# Density of states near the Fermi level and Fermi velocity across crystals that contain aluminium

Take 10 crystals that contain aluminium. Their density of states near the Fermi level and Fermi velocity, as listed below, were obtained from optB88-vdW calculations in SIESTA. One point on the geometry. The structures come from an earlier relaxation with PBE. The mean atomic mass is given by the composition. The calculations do not produce it.

```
crystal           mean atomic mass (u)  DOS within 0.2 eV of the Fermi level (states/eV per atom)  mean Fermi velocity (×10⁵ m/s)
AlCu (P4/nmm)                     45.3                                                       0.36                           9.331
AlGaCoRu (P4mm)                   64.2                                                       0.60                           3.541
AlCdCoRu (P4mm)                   74.8                                                       1.06                           2.764
Al2CoRh (P4/mmm)                  54.0                                                       0.38                           3.516
AlCoRuGe (P4mm)                   64.9                                                       0.41                           3.749
MnAl2Cu (P4/mmm)                  43.1                                                       0.40                           4.531
AlNiAg (I4mm)                     64.5                                                       0.39                           7.268
AlInCoRu (P4mm)                   75.5                                                       0.74                           2.937
AlCoRuSn (P4mm)                   76.4                                                       0.41                           3.845
AlCo2Ag (P-6m2)                   63.2                                                       1.24                           2.163
```

The Fermi velocity and the density of states near the Fermi level tend to go opposite ways. A higher Fermi velocity usually comes with a lower density of states near the Fermi level. There can be exceptions. Not every pair follows this. For AlCoRuSn, the Fermi velocity is 3.845 ×10⁵ m/s, above the 3.516 ×10⁵ m/s of Al2CoRh. But the density of states near the Fermi level of AlCoRuSn is 0.41 states/eV per atom, which is higher than the 0.38 states/eV per atom of Al2CoRh. Now split the table. 7 crystals contain cobalt. Their mean Fermi velocity is 3.216 ×10⁵ m/s. The others average 7.043 ×10⁵ m/s. In the table, AlCu has the highest Fermi velocity. That value is 9.331 ×10⁵ m/s. At the other end sits AlCo2Ag, with 2.163 ×10⁵ m/s.